### Sheets that contain tellurium: band gap and electron affinity

The table lists the band gap and electron affinity of 7 sheets that contain tellurium. The values were calculated with LDA in Quantum ESPRESSO. Before the calculations, all structures were relaxed with rev-vdW-DF2.

```
crystal            form  band gap (eV)  electron affinity (eV)
WMoTe4     single layer            1.1                   3.900
WTe2           4 layers            0.8                   4.002
MoTe2          3 layers            0.8                   4.198
GeSnTe2    single layer            0.7                   4.038
SnBiSbTe4  single layer            0.7                   4.591
GeBi2Te4       2 layers            0.6                   4.530
PbSb2Te4       2 layers            0.4                   4.681
```

The band gap of WMoTe4 is 1.1 eV. This is the largest value in the table. The band gap of PbSb2Te4 is the smallest, at 0.4 eV. Crystals with a larger band gap mostly have a smaller electron affinity. MoTe2 and GeSnTe2 are an exception. MoTe2 has the larger band gap (0.8 eV against 0.7 eV). Yet its electron affinity is larger, at 4.198 eV against 4.038 eV.